# Crystals of space group Pa-3: mean nearest-neighbour distance and density

For 14 crystals of space group Pa-3 I computed the mean nearest-neighbour distance and density with HSE06 in the unnamed code, and the results are collected in the table below. Unlike the other columns, the mean atomic mass is simply worked out from the formula.

| crystal | mean atomic mass (u) | mean nearest-neighbour distance (Å) | density (g/cm³) |
|---|---|---|---|
| PtN2 | 74.4 | 1.6314 | 13.54 |
| PtBi2 | 204.3 | 2.7824 | 13.35 |
| PtSb2 | 146.2 | 2.6809 | 10.78 |
| PtSe2 | 117.7 | 2.5282 | 10.10 |
| HgO2 | 77.5 | 1.7604 | 9.43 |
| SnO2 | 50.2 | 2.0773 | 7.61 |
| PdSe2 | 88.1 | 2.4428 | 7.34 |
| GeN2 | 33.5 | 1.6261 | 6.62 |
| NbO2 | 41.6 | 2.0544 | 6.53 |
| CdO2 | 48.1 | 1.7443 | 6.38 |
| ZnO2 | 32.5 | 1.6703 | 5.55 |
| MoP2 | 52.6 | 2.2866 | 4.86 |
| SiO2 | 20.0 | 1.8102 | 4.59 |
| MgO2 | 18.8 | 1.6672 | 3.31 |

The mean nearest-neighbour distance is largest for PtBi2, at 2.7824 Å, and smallest for GeN2, at 1.6261 Å. As a rough rule in this table, the mean atomic mass is higher for crystals whose mean nearest-neighbour distance is larger, although not every pair follows it. This does not hold for SiO2 and PtN2: the mean nearest-neighbour distance of SiO2 is larger (1.8102 Å compared with 1.6314 Å), but its mean atomic mass is lower, 20.0 u against 74.4 u. SnO2 versus HgO2 breaks the pattern too. Although SnO2 is the one with the larger mean nearest-neighbour distance (2.0773 Å, where HgO2 has 1.7604 Å), its mean atomic mass is lower, with 50.2 u for SnO2 compared with 77.5 u for HgO2.